## Table of volume per atom and band gap for crystals of three elements

The table below lists the volume per atom and band gap of 8 crystals of three elements, all of which I calculated with B3LYP in VASP 6.6.1.

\begin{tabular}{lrr}
\hline
crystal & volume per atom (Å³) & band gap (eV) \\
\hline
MgPbP2 (I-42d) & 27.32 & 1.235 \\
LiTaO3 (R3c) & 10.79 & 5.513 \\
TaAgO3 (R-3c) & 12.52 & 3.675 \\
SrMg2P2 (P-3m1) & 23.68 & 2.688 \\
MgSiP2 (I-42d) & 21.33 & 2.759 \\
SrMg2Sb2 (P-3m1) & 31.27 & 2.111 \\
SrMg2As2 (P-3m1) & 25.69 & 2.536 \\
TlCuS2 (P-4m2) & 23.62 & 0.373 \\
\hline
\end{tabular}

Where one crystal has a larger band gap than another, its volume per atom is usually smaller. Compare SrMg2Sb2 and TlCuS2. Although the band gap of SrMg2Sb2 (2.111 eV) is larger than that of TlCuS2 (0.373 eV), the volume per atom of SrMg2Sb2 (31.27 Å³) is larger than that of TlCuS2 (23.62 Å³).